Calculated lattice parameter b, shear modulus and band gap of crystals of space group C2/m that contain arsenic

The table collects calculated lattice parameter b, shear modulus and band gap for 8 crystals of space group C2/m that contain arsenic. The method was PBE+D3(BJ), and the program VASP.

| crystal | b (Å) | shear modulus (GPa) | band gap (eV) |
|---|---|---|---|
| AgAsBr4 | 3.860 | 8 | 1.1 |
| LiAsBr4 | 3.798 | 10 | 1.9 |
| LiAsI4 | 4.069 | 10 | 1.4 |
| As2S3 | 3.576 | 25 | 0.9 |
| As2Te3 | 4.035 | 26 | 0.2 |
| AsPTe3 | 3.944 | 27 | 0.2 |
| AsPSe3 | 3.656 | 27 | 0.3 |
| As | 3.796 | 42 | 0.0 |

No crystal in the table exceeds As in shear modulus, which reaches 42 GPa there, and none falls below AgAsBr4, at 8 GPa. Crystals with a higher shear modulus mostly have a smaller band gap. Not every pair fits, however. For LiAsBr4 and AgAsBr4 the shear modulus is 10 GPa and 8 GPa, and the band gap is 1.9 eV and 1.1 eV, so the higher shear modulus here goes with the larger band gap.